## Calculated values of band gaps for crystals of three elements

We calculated the band gaps of 7 crystals of three elements with PBE, using CP2K, and collect the results in the table below. Structural relaxation had been carried out separately with PBEsol before the properties were computed. The mean atomic mass listed in the table is not a calculated quantity but follows directly from the chemical formula.

| crystal | structure | band gap (eV) | mean atomic mass (u) |
|---|---|---|---|
| SrIn2Ag | P4/mmm | 0.00 | 106 |
| VMoGe4 | P2_1/m | 0.00 | 73 |
| TaVC | P3m1 | 0.00 | 81 |
| YAlSe3 | Imma | 0.57 | 71 |
| ScAl2N3 | P-3m1 | 1.04 | 23 |
| Sc2SnO5 | Pnma | 3.15 | 36 |
| AlPO4 | C222_1 | 5.52 | 20 |

In general, the mean atomic mass decreases as the band gap increases, so that a larger band gap mostly goes with a lower mean atomic mass. For Sc2SnO5 and ScAl2N3 the trend is reversed: Sc2SnO5 has the larger band gap of the two (3.15 eV against 1.04 eV), while its mean atomic mass is higher (36 u against 23 u).